**Formation energy and longitudinal speed of sound in crystals of space group Pm that contain selenium**

The table lists the calculated formation energy and longitudinal speed of sound of 10 crystals of space group Pm that contain selenium, obtained with SevenNet-0 in SevenNet. The column for mean atomic mass reflects the formula alone, not the calculations.

| crystal | formation energy (eV/atom) | mean atomic mass (u) | longitudinal speed of sound (km/s) |
|---|---|---|---|
| Mg4Te2SeS | -1.0808 | 57.9 | 4.3 |
| ScBiSb2Te3Se3 | -0.5389 | 111.7 | 1.8 |
| Cd2SeSO8 | -1.1365 | 38.7 | 4.1 |
| Cd4Te2SeS | -0.5351 | 102.0 | 3.1 |
| Sc2GaSbTe5Se | -0.7776 | 99.8 | 1.8 |
| PtPb3Te2Se2 | -0.3881 | 153.7 | 2.3 |
| Zn4Te2SeS | -0.5783 | 78.5 | 3.6 |
| Cd4Hg4SeS7 | -0.3867 | 97.2 | 3.3 |
| Zr2Sn2Te3SeS4 | -0.7657 | 84.2 | 2.7 |
| CuPb3Te2Se2 | -0.3393 | 137.3 | 2.7 |

In most cases the longitudinal speed of sound is lower where the mean atomic mass is higher. The tendency does not hold for CuPb3Te2Se2 and Sc2GaSbTe5Se: the mean atomic mass of CuPb3Te2Se2 is higher (137.3 u against 99.8 u), while its longitudinal speed of sound is higher (2.7 km/s against 1.8 km/s). The 6 crystals that contain sulfur have a mean longitudinal speed of sound of 3.5 km/s, the others one of 2.1 km/s.

Such calculations leave open whether every one of these crystals can be made, and some are known only on paper.